**Values of gap between filled and empty levels, defect formation energy and maximum shift of a host atom in point defects in crystals that contain magnesium**

Below are calculated gap between filled and empty levels, defect formation energy and maximum shift of a host atom for 8 point defects in crystals that contain magnesium. The values come from PBE calculations run in the unnamed code.

| crystal | crystal structure | defect | gap between filled and empty levels (eV) | defect formation energy (eV) | max. shift of a host atom (Å) |
|---|---|---|---|---|---|
| MgZnO2 | P-4m2 | O vacancy, cell of 31 atoms | 2.0 | 4.66 | 0.234 |
| MgCdSe2 | R3m | Se-on-Mg antisite, cell of 28 atoms | 1.0 | 3.96 | 0.175 |
| MgZn2O3 | P3m1 | H interstitial, cell of 37 atoms | 0.0 | 1.22 | 0.803 |
| Li2MgMn3O8 | R-3m | Mg-on-Mn antisite, cell of 56 atoms | 0.0 | 1.04 | 0.163 |
| MgZn3Cd2O6 | Cm | O interstitial, cell of 37 atoms | 0.7 | 0.82 | 0.808 |
| Mg3SbAs | Pmm2 | Mg interstitial, cell of 31 atoms | 0.0 | 0.65 | 0.259 |
| MgTi2GeO6 | R3 | Ge vacancy, cell of 39 atoms | 1.3 | -0.59 | 0.375 |
| Mg3Zn5O8 | Cm | Mg-on-Zn antisite (site 1 of 4), cell of 32 atoms | 1.7 | -2.40 | 0.033 |

Defect formation energy and maximum shift of a host atom show no consistent trend with respect to each other here. In the table, the Mg-on-Zn antisite in Mg3Zn5O8 has the lowest defect formation energy, -2.40 eV, and the O vacancy in MgZnO2 the highest, 4.66 eV. Charge state: neutral. Reservoir for exchanged atoms: the pure elements.